## Computed mean nearest-neighbour distance, minimum optical phonon frequency, band gap and formation energy for crystals of space group P-6m2 that contain carbon

Listed below are 6 crystals of space group P-6m2 that contain carbon together with their mean nearest-neighbour distance, minimum optical phonon frequency, band gap and formation energy, as calculated with LDA using SIESTA.

```
crystal   mean nearest-neighbour distance (Å)  min. optical phonon at Γ (cm⁻¹)  band gap (eV)  formation energy (eV/atom)
NaZnCO3F                                 1.62                          −319.37           2.29                     −2.0795
Zr3TaC4                                  2.19                           136.99           0.00                     −0.6143
TaV3C4                                   2.00                           157.13           0.00                     −0.3811
ZrSiC2                                   2.01                          −381.96           0.00                      0.4506
GeSnC2                                   1.98                          −218.38           1.15                      1.3161
GePbC2                                   2.03                          −293.96           0.36                      1.7501
```

The mean nearest-neighbour distance and the band gap tend to move in opposite directions: where the mean nearest-neighbour distance is larger, the band gap is mostly smaller. The trend does not hold for GePbC2 and TaV3C4. Although the mean nearest-neighbour distance of GePbC2 is larger, at 2.03 Å compared with 2.00 Å, its band gap is larger: 0.36 eV against 0.00 eV. TaV3C4 and GeSnC2 differ little in mean nearest-neighbour distance (2.00 Å and 1.98 Å) but markedly in band gap (0.00 eV and 1.15 eV). Measured band gaps are usually larger than those calculated with LDA. Following common practice, the table gives imaginary phonon frequencies as negative numbers, and their presence means the structure is not stable in this form.